## Table of crystals of space group P1 with volume per atom and net spin moment per atom

Below are 10 crystals of space group P1. The columns give their volume per atom and net spin moment per atom. These values come from PBE+U calculations in VASP. Unlike the other values, the mean atomic mass is not computed. It comes from the formula alone.

```
crystal      mean atomic mass (u)  volume per atom (Å³)  net moment per atom (μB)
FeCo2WO6                    45.35                 10.96                      1.00
BaCr2P2O8                   33.17                 15.35                      0.61
LuFeMo2O8                   45.89                 12.19                      0.42
Hf2MnCu2F14                 42.37                 13.80                      0.36
Li2VMo2O8                   29.59                 10.65                      0.23
Ti2V2Bi2O11                 46.56                 12.51                      0.12
FeNi2As2O9                  33.36                 14.15                      0.00
FeCo2F9                     28.72                 13.24                      0.00
Mn3GeSn3O8                  48.10                 19.22                      0.00
TiCo4SiO8                   31.41                 10.42                      0.00
```

The net spin moment per atom and the mean atomic mass seem unrelated in this set.

Not all of these crystals are known to be makeable. Calculations like these cannot decide that. Some exist only on paper.